Maximum shift of a host atom and defect formation energy of point defects in crystals that contain niobium

This table holds calculated maximum shift of a host atom and defect formation energy of 13 point defects in crystals that contain niobium. Method: MACE-MPA-0, program: MACE.

```
crystal     crystal structure                                                     defect  max. shift of a host atom (Å)  defect formation energy (eV)
TaNbCo4                 F-43m                        Co-on-Ta antisite, cell of 24 atoms                          0.205                         0.626
NbP                   WC type                           P interstitial, cell of 37 atoms                          0.283                         4.330
NbVGa6                   C2/m  Ga vacancy (next to 8 Ga, 2 Nb and 2 V), cell of 23 atoms                          0.107                         0.916
RbNbO3                   Amm2                 O vacancy (next to 1 Nb), cell of 29 atoms                          0.462                         4.369
Nb2O5                    C2/c                 O vacancy (next to 2 Nb), cell of 27 atoms                          0.335                         4.165
Li2NbBiO6                  R3                        Li-on-Nb antisite, cell of 40 atoms                          0.220                        10.094
Nb2Al3Ni             P6_3/mmc                        Al-on-Ni antisite, cell of 36 atoms                          0.129                         0.842
TiNbC2                 P4/mmm                           O interstitial, cell of 33 atoms                          0.292                         1.506
TiNb2MoN4                Pmm2                               Mo vacancy, cell of 31 atoms                          0.084                        -0.309
TaNbN                    P31m                           N interstitial, cell of 28 atoms                          0.127                        -1.634
TiNbAl2Ru4               R-3m                        Nb-on-Ti antisite, cell of 32 atoms                          0.025                         0.605
TaNbN2                  P-6m2                        Ta-on-Nb antisite, cell of 36 atoms                          0.023                        -0.057
NbPbO3       cubic perovskite                               Nb vacancy, cell of 39 atoms                          0.448                         0.770
```

Crystals with a larger maximum shift of a host atom mostly have a higher defect formation energy as well. Compare the Nb vacancy in NbPbO3 and the Li-on-Nb antisite in Li2NbBiO6: the maximum shift of a host atom is larger for the Nb vacancy in NbPbO3 (0.448 Å, against 0.220 Å), but the defect formation energy is lower (0.770 eV, against 10.094 eV). Mean defect formation energy: 4.849 eV for the 4 crystals that contain oxygen, 0.758 eV for the rest.

The defects carry no charge. Atoms removed or added are exchanged with the pure elements.